### Calculated work function and density of states near the Fermi level for films that contain tin

For 17 films that contain tin I have put together the work function and density of states near the Fermi level below. None of these numbers are measured. They come from PBEsol calculations run in VASP 6.6.1.

| crystal | crystal structure | film | work function (eV) | DOS within 0.2 eV of the Fermi level (states/eV per atom) |
|---|---|---|---|---|
| Si3GeSn2C4(11-20) | R3m | 6.8 Å | 4.539 | 0.177 |
| Pt4SiGe2Sn(001) | – | 11 Å, Sn at the surface | 4.366 | 0.263 |
| Zn3Sn3Sb4P2(001) | – | 14 Å, P at the surface | 5.236 | 0.349 |
| Au3Sn2Bi(110) | – | 15 Å, Bi at the surface | 4.238 | 0.409 |
| InAuSn(0001) | R-3m | 15.3 Å | 4.182 | 0.417 |
| CuSn4(110) | Ccce | 11.1 Å | 4.207 | 0.463 |
| Cu2AuSn3(110) | C2/m | 8.2 Å | 4.444 | 0.465 |
| Cs2BaZn6Sn6(100) | – | 7 Å, Cs at the surface | 3.569 | 0.478 |
| AuSn(10-10) | – | 8 Å, Sn at the surface | 4.246 | 0.487 |
| CdNiSn2(10-10) | P-3m1 | 7.3 Å | 4.238 | 0.558 |
| ZnNiSn2(10-10) | – | 7 Å, Sn at the surface | 4.248 | 0.568 |
| SnSb(001) | – | 9 Å, Sn at the surface | 4.273 | 0.589 |
| SnPb3(0001) | P6_3/mmc | 14.1 Å | 3.778 | 0.727 |
| ScCoSn(110) | Fmmm | 6.8 Å | 3.615 | 0.869 |
| Nb3Sn(111) | – | 7 Å, Sn at the surface | 4.650 | 1.296 |
| MgZr6Sn(111) | – | 10 Å, Sn at the surface | 4.138 | 1.360 |
| Nb9Zn2Sn(111) | – | 7 Å, Zn at the surface | 4.721 | 1.401 |

I could not find any clear connection between the density of states near the Fermi level and the work function in these crystals. Of the crystals in the table, Zn3Sn3Sb4P2(001) has the largest work function (5.236 eV) and Cs2BaZn6Sn6(100) the smallest work function (3.569 eV).